# Computed formation energy and maximum atomic spin moment of crystals that contain vanadium

Listed below are 7 crystals that contain vanadium. For each, the formation energy and maximum atomic spin moment were obtained by calculation with PBEsol in SIESTA 5.4.2.

| crystal | formation energy (eV/atom) | max. spin moment of an atom (μB) |
|---|---|---|
| CaVCrO4 (Imma) | −2.506 | 2.70 |
| TaNb2VO8 (P2/m) | −2.711 | 1.74 |
| NbVO4 (Imm2) | −2.509 | 1.50 |
| VGeO4 (I4_1md) | −2.055 | 0.97 |
| VWO5 (Pmn2_1) | −2.383 | 0.67 |
| V3In3As8 (Pm) | 0.060 | 0.48 |
| VGaSb (P3_112) | −0.048 | 0.36 |

Crystals with a larger maximum atomic spin moment tend to have a lower formation energy. An exception is CaVCrO4 compared with TaNb2VO8. Although CaVCrO4 has the larger maximum atomic spin moment, 2.70 μB against 1.74 μB, its formation energy of −2.506 eV/atom is higher than the −2.711 eV/atom of TaNb2VO8. With respect to the maximum atomic spin moment, the extremes are CaVCrO4 at 2.70 μB and VGaSb at 0.36 μB.